**Crystals of space group P-43m that contain tellurium, lattice parameter a and band gap from calculation**

The table lists the lattice parameter a and band gap of 7 crystals of space group P-43m that contain tellurium, calculated with r2SCAN in GPAW.

| crystal | a (Å) | band gap (eV) |
|---|---|---|
| Zn4TeSe3 | 5.7672 | 1.62 |
| TaCu3Te4 | 5.9628 | 1.32 |
| Mg4TeSe3 | 6.0764 | 2.71 |
| Mn3ZnTe4 | 6.2954 | 0.44 |
| Hg4TeSe3 | 6.2981 | 0.00 |
| ZnCd3Te4 | 6.4274 | 1.29 |
| Hg4Te3Se | 6.4858 | 0.00 |

The data show a general trend of lattice parameter a falling with increasing band gap. Compared with Zn4TeSe3, Mg4TeSe3 has a larger band gap (2.71 eV against 1.62 eV), while its lattice parameter a is larger (6.0764 Å against 5.7672 Å).